## Elastic constant C44, transverse speed of sound and Young's modulus of crystals of space group P4/nmm

The elastic constant C44, transverse speed of sound and Young's modulus given here for 12 crystals of space group P4/nmm came from PBEsol calculations run in the unnamed code. Unlike the other columns, the mean atomic mass came directly from the formula of each crystal.

```json
[
  {"crystal": "NaMgBi", "C44 (GPa)": 10, "transverse speed of sound (km/s)": 1.667, "Young's modulus (GPa)": 35.09, "mean atomic mass (u)": 85},
  {"crystal": "BaMgGa", "C44 (GPa)": 14, "transverse speed of sound (km/s)": 1.876, "Young's modulus (GPa)": 38.56, "mean atomic mass (u)": 77},
  {"crystal": "NaMgP", "C44 (GPa)": 17, "transverse speed of sound (km/s)": 3.366, "Young's modulus (GPa)": 58.17, "mean atomic mass (u)": 26},
  {"crystal": "NaZnP", "C44 (GPa)": 26, "transverse speed of sound (km/s)": 2.814, "Young's modulus (GPa)": 71.53, "mean atomic mass (u)": 40},
  {"crystal": "Gd2BiN", "C44 (GPa)": 20, "transverse speed of sound (km/s)": 1.863, "Young's modulus (GPa)": 86.46, "mean atomic mass (u)": 134},
  {"crystal": "YTiGa", "C44 (GPa)": 41, "transverse speed of sound (km/s)": 2.599, "Young's modulus (GPa)": 95.85, "mean atomic mass (u)": 69},
  {"crystal": "ZrTiCu", "C44 (GPa)": 48, "transverse speed of sound (km/s)": 2.521, "Young's modulus (GPa)": 114.00, "mean atomic mass (u)": 68},
  {"crystal": "KLaHfO4", "C44 (GPa)": 38, "transverse speed of sound (km/s)": 2.614, "Young's modulus (GPa)": 114.24, "mean atomic mass (u)": 60},
  {"crystal": "YMnC", "C44 (GPa)": 38, "transverse speed of sound (km/s)": 2.937, "Young's modulus (GPa)": 133.53, "mean atomic mass (u)": 52},
  {"crystal": "MnZnGe", "C44 (GPa)": 37, "transverse speed of sound (km/s)": 2.647, "Young's modulus (GPa)": 139.08, "mean atomic mass (u)": 64},
  {"crystal": "TaSeN", "C44 (GPa)": 65, "transverse speed of sound (km/s)": 2.443, "Young's modulus (GPa)": 178.85, "mean atomic mass (u)": 91},
  {"crystal": "TiCuW", "C44 (GPa)": 87, "transverse speed of sound (km/s)": 2.841, "Young's modulus (GPa)": 239.18, "mean atomic mass (u)": 98}
]
```

The highest transverse speed of sound in the table belonged to NaMgP (3.366 km/s), the lowest to NaMgBi (1.667 km/s). A higher mean atomic mass tended to go with a lower transverse speed of sound in this table. Not every pair followed it. TiCuW had a higher mean atomic mass than ZrTiCu (98 u against 68 u), but a transverse speed of sound of 2.841 km/s, which was higher than the 2.521 km/s of ZrTiCu.